Elemental crystals: Fermi velocity and density of states near the Fermi level

For 7 elemental crystals, Fermi velocity and density of states near the Fermi level were calculated with PBEsol using Elk. The results are given below. All structures were first relaxed with LDA and then used as input.

| crystal | structure | mean Fermi velocity (×10⁵ m/s) | DOS within 0.2 eV of the Fermi level (states/eV per atom) |
|---|---|---|---|
| Ni | bcc | 2.9 | 1.84 |
| Mo | hcp | 5.2 | 1.31 |
| Mo | P6/mmm | 4.3 | 1.28 |
| Mo | fcc | 5.7 | 1.20 |
| Fe | bcc | 4.4 | 0.93 |
| Mo | bcc | 8.2 | 0.61 |
| W | bcc | 8.2 | 0.45 |

The data show a tendency for Fermi velocity to decrease as density of states near the Fermi level increases: entries with a higher density of states near the Fermi level mostly have a lower Fermi velocity. Mo (hcp) and Mo (P6/mmm) do not follow this tendency. Mo (hcp) has the higher density of states near the Fermi level (1.31 states/eV per atom against 1.28 states/eV per atom), but its Fermi velocity is higher (5.2 ×10⁵ m/s against 4.3 ×10⁵ m/s).